Calculations with PBEsol in the unnamed code supply the surface energy, work function and density of states near the Fermi level of the 13 films with (110) faces gathered in the following table.

\begin{tabular}{lrrrrr}
\hline
crystal & crystal structure & film & surface energy (J/m²) & work function (eV) & DOS within 0.2 eV of the Fermi level (states/eV per atom) \\
\hline
V(110) & bcc & 6.3 Å & 2.7 & 4.923 & 1.57 \\
Ru(110) & fcc & 16.0 Å & 3.2 & 4.465 & 1.15 \\
Fe2Co3Ni(110) & Pmm2 & 4.0 Å & 2.4 & 4.989 & 1.08 \\
TiNi4Mo(110) & C2/m & 7.5 Å & 2.9 & 4.648 & 0.93 \\
Ti2N(110) & rutile & 13.9 Å & 2.7 & 3.607 & 0.73 \\
Co3Ru2Si5(110) & P4/mmm & 4.1 Å & 1.6 & 5.096 & 0.65 \\
Al2CuRu(110) & P4/mmm & 4.3 Å & 1.9 & 4.784 & 0.64 \\
ZrAg5(110) & P4/mmm & 8.3 Å & 1.3 & 4.121 & 0.61 \\
Al4CuW(110) & Cmme & 4.5 Å & 1.5 & 4.365 & 0.59 \\
SrZn2Ag(110) & P4/mmm & 4.9 Å & 0.5 & 3.110 & 0.57 \\
MoSiGe(110) & I4mm & 9.2 Å & 2.2 & 4.320 & 0.54 \\
TiVSi2Ge2(110) & F222 & 4.1 Å & 1.5 & 4.335 & 0.52 \\
LaH2(110) & fluorite & 5.9 Å & 1.0 & 1.862 & 0.39 \\
\hline
\end{tabular}

Crystals with a higher density of states near the Fermi level mostly have a higher surface energy as well. Against this tendency, ZrAg5(110) has a higher density of states near the Fermi level than MoSiGe(110) (0.61 states/eV per atom against 0.54 states/eV per atom) but a lower surface energy (1.3 J/m² against 2.2 J/m²). Another counterexample involves SrZn2Ag(110) and TiVSi2Ge2(110). The density of states near the Fermi level of SrZn2Ag(110) is higher, at 0.57 states/eV per atom against 0.52 states/eV per atom for TiVSi2Ge2(110), whereas its surface energy, 0.5 J/m², is lower than that of TiVSi2Ge2(110), 1.5 J/m². The density of states near the Fermi level ranges from 0.39 states/eV per atom for LaH2(110) to 1.57 states/eV per atom for V(110).